For 17 crystals that contain indium, the c-axis product of resistivity and mean free path, c-axis Drude plasma energy and mean nearest-neighbour distance were calculated with r2SCAN, using the unnamed plane-wave code. The values are collected below. Mean atomic masses are given for comparison. They follow from the formula and are not an output of the calculations.

```json
[
  {"crystal": "InNi2Cu", "structure": "P4/mmm", "c-axis product of resistivity and mean free path (×10⁻¹⁶ Ω m²)": 10.7, "c-axis Drude plasma energy (eV)": 5.573, "mean atomic mass (u)": 74, "mean nearest-neighbour distance (Å)": 2.60},
  {"crystal": "InNi3Sn2", "structure": "P6/mmm", "c-axis product of resistivity and mean free path (×10⁻¹⁶ Ω m²)": 9.9, "c-axis Drude plasma energy (eV)": 6.417, "mean atomic mass (u)": 88, "mean nearest-neighbour distance (Å)": 2.61},
  {"crystal": "In2SbN", "structure": "R3m", "c-axis product of resistivity and mean free path (×10⁻¹⁶ Ω m²)": 49.5, "c-axis Drude plasma energy (eV)": 2.279, "mean atomic mass (u)": 91, "mean nearest-neighbour distance (Å)": 2.35},
  {"crystal": "InAg2Sn", "structure": "P4/mmm", "c-axis product of resistivity and mean free path (×10⁻¹⁶ Ω m²)": 10.8, "c-axis Drude plasma energy (eV)": 8.008, "mean atomic mass (u)": 112, "mean nearest-neighbour distance (Å)": 3.10},
  {"crystal": "InPd", "structure": "WC type", "c-axis product of resistivity and mean free path (×10⁻¹⁶ Ω m²)": 9.1, "c-axis Drude plasma energy (eV)": 8.286, "mean atomic mass (u)": 111, "mean nearest-neighbour distance (Å)": 2.77},
  {"crystal": "In2AgAu2", "structure": "P-3m1", "c-axis product of resistivity and mean free path (×10⁻¹⁶ Ω m²)": 17.6, "c-axis Drude plasma energy (eV)": 5.823, "mean atomic mass (u)": 146, "mean nearest-neighbour distance (Å)": 2.78},
  {"crystal": "In3NiCu", "structure": "P3m1", "c-axis product of resistivity and mean free path (×10⁻¹⁶ Ω m²)": 20.7, "c-axis Drude plasma energy (eV)": 4.858, "mean atomic mass (u)": 93, "mean nearest-neighbour distance (Å)": 2.63},
  {"crystal": "InAu3", "structure": "I4/mmm", "c-axis product of resistivity and mean free path (×10⁻¹⁶ Ω m²)": 10.9, "c-axis Drude plasma energy (eV)": 7.707, "mean atomic mass (u)": 176, "mean nearest-neighbour distance (Å)": 2.94},
  {"crystal": "InAgAu2", "structure": "I-4m2", "c-axis product of resistivity and mean free path (×10⁻¹⁶ Ω m²)": 12.6, "c-axis Drude plasma energy (eV)": 6.910, "mean atomic mass (u)": 154, "mean nearest-neighbour distance (Å)": 2.91},
  {"crystal": "In2Ni3Sb", "structure": "P6/mmm", "c-axis product of resistivity and mean free path (×10⁻¹⁶ Ω m²)": 7.7, "c-axis Drude plasma energy (eV)": 6.686, "mean atomic mass (u)": 88, "mean nearest-neighbour distance (Å)": 2.61},
  {"crystal": "InCuSn2", "structure": "P-6m2", "c-axis product of resistivity and mean free path (×10⁻¹⁶ Ω m²)": 10.8, "c-axis Drude plasma energy (eV)": 7.148, "mean atomic mass (u)": 104, "mean nearest-neighbour distance (Å)": 2.88},
  {"crystal": "In4AgAu", "structure": "P4/mmm", "c-axis product of resistivity and mean free path (×10⁻¹⁶ Ω m²)": 11.4, "c-axis Drude plasma energy (eV)": 7.469, "mean atomic mass (u)": 127, "mean nearest-neighbour distance (Å)": 2.85},
  {"crystal": "In3NiAg", "structure": "P3m1", "c-axis product of resistivity and mean free path (×10⁻¹⁶ Ω m²)": 21.9, "c-axis Drude plasma energy (eV)": 4.547, "mean atomic mass (u)": 102, "mean nearest-neighbour distance (Å)": 2.70},
  {"crystal": "In2Ni2Au", "structure": "P3m1", "c-axis product of resistivity and mean free path (×10⁻¹⁶ Ω m²)": 17.4, "c-axis Drude plasma energy (eV)": 4.190, "mean atomic mass (u)": 109, "mean nearest-neighbour distance (Å)": 2.57},
  {"crystal": "In2Ni3Pd", "structure": "P-6m2", "c-axis product of resistivity and mean free path (×10⁻¹⁶ Ω m²)": 15.6, "c-axis Drude plasma energy (eV)": 3.234, "mean atomic mass (u)": 85, "mean nearest-neighbour distance (Å)": 2.54},
  {"crystal": "InAu2PdSb", "structure": "P3m1", "c-axis product of resistivity and mean free path (×10⁻¹⁶ Ω m²)": 17.5, "c-axis Drude plasma energy (eV)": 4.696, "mean atomic mass (u)": 147, "mean nearest-neighbour distance (Å)": 2.77},
  {"crystal": "In2Au2Sn", "structure": "P-3m1", "c-axis product of resistivity and mean free path (×10⁻¹⁶ Ω m²)": 10.6, "c-axis Drude plasma energy (eV)": 7.618, "mean atomic mass (u)": 148, "mean nearest-neighbour distance (Å)": 2.82}
]
```

No crystal here has a c-axis product of resistivity and mean free path above that of In2SbN, which is 49.5 ×10⁻¹⁶ Ω m², and none has one below that of In2Ni3Sb, which is 7.7 ×10⁻¹⁶ Ω m². Sorting by c-axis Drude plasma energy roughly sorts by c-axis product of resistivity and mean free path as well, but in the opposite direction.

This does not hold for InAg2Sn against In2Ni3Sb. With 8.008 eV its c-axis Drude plasma energy is higher than the 6.686 eV of In2Ni3Sb, but its c-axis product of resistivity and mean free path is larger: 10.8 ×10⁻¹⁶ Ω m² compared with 7.7 ×10⁻¹⁶ Ω m². A further case is InAu3 compared with InNi3Sn2. Although InAu3 has the higher c-axis Drude plasma energy of the two, at 7.707 eV against 6.417 eV, it shows the larger c-axis product of resistivity and mean free path, 10.9 ×10⁻¹⁶ Ω m² against 9.9 ×10⁻¹⁶ Ω m². Averaged over the 3 crystals that contain antimony, the c-axis product of resistivity and mean free path is 24.9 ×10⁻¹⁶ Ω m². Over the rest it is 13.6 ×10⁻¹⁶ Ω m².